**Minimum direct gap, formation energy and mean nearest-neighbour distance of crystals of two elements**

We report the minimum direct gap, formation energy and mean nearest-neighbour distance of 7 crystals of two elements. The values were obtained from PBE calculations in VASP.

```
crystal	structure	minimum direct gap (eV)	formation energy (eV/atom)	mean nearest-neighbour distance (Å)
Bi2O3	R-3c	2.59	-1.192	2.290
Lu2O3	R-3c	4.59	-3.670	2.183
CO2	C222_1	6.89	-0.775	1.392
In2Se3	Cc	0.62	-0.524	2.601
Ga7Te10	R32	0.90	-0.327	2.636
Y2O3	C2/m	4.21	-3.566	2.243
SnC	wurtzite	0.80	0.751	2.199
```

The mean nearest-neighbour distance mostly decreases as the minimum direct gap increases, so a larger minimum direct gap usually means a smaller mean nearest-neighbour distance. A departure from this pattern appears for Bi2O3 and SnC. The minimum direct gap is larger for Bi2O3 (2.59 eV) than for SnC (0.80 eV), yet the mean nearest-neighbour distance is larger for Bi2O3 (2.290 Å) than for SnC (2.199 Å). The largest mean nearest-neighbour distance in the table belongs to Ga7Te10, at 2.636 Å, and the smallest mean nearest-neighbour distance to CO2, at 1.392 Å.